The table lists the maximum atomic spin moment and maximum shift of a host atom of 9 point defects in crystals that contain cobalt, which we calculate with PBEsol in the unnamed plane-wave code.

| crystal | crystal structure | defect | max. spin moment of an atom (μB) | max. shift of a host atom (Å) |
|---|---|---|---|---|
| YMnCo | Imma | Y vacancy, cell of 35 atoms | 2.397 | 0.71 |
| LiCoO2 | R-3m | F interstitial, cell of 29 atoms | 0.267 | 0.49 |
| CrCoS2Br2 | – | Br-on-S antisite (site 2 of 2), sheet, cell of 36 atoms | 2.509 | 0.20 |
| CoS2 | Pa-3 | S vacancy, cell of 23 atoms | 0.000 | 0.16 |
| Co3Sn2S2 | R-3m | S vacancy, cell of 27 atoms | 0.647 | 0.14 |
| GaFe3Co4 | P4/mmm | Ga-on-Co antisite, cell of 32 atoms | 2.766 | 0.08 |
| MnFeCoNi5 | P4/mmm | Ni vacancy (next to 2 Co, 2 Fe, 2 Mn and 6 Ni), cell of 31 atoms | 3.126 | 0.07 |
| Fe6Co3Ni2Pd | Cmmm | Co vacancy (next to 8 Fe, 3 Ni and 1 Pd), cell of 23 atoms | 2.681 | 0.07 |
| Mn2GaCo4Si | R-3m | Mn vacancy, cell of 31 atoms | 2.587 | 0.05 |

- The maximum shift of a host atom reaches its maximum for the Y vacancy in YMnCo (0.71 Å) and its minimum for the Mn vacancy in Mn2GaCo4Si (0.05 Å).
- A larger maximum atomic spin moment tends to go with a smaller maximum shift of a host atom in this set.
- One exception involves the Y vacancy in YMnCo and the S vacancy in CoS2. The maximum atomic spin moment of the Y vacancy in YMnCo is larger (2.397 μB against 0.000 μB), but its maximum shift of a host atom is larger (0.71 Å against 0.16 Å).
- For the 3 crystals that contain iron, the mean maximum shift of a host atom is 0.07 Å, while the remaining crystals average 0.29 Å.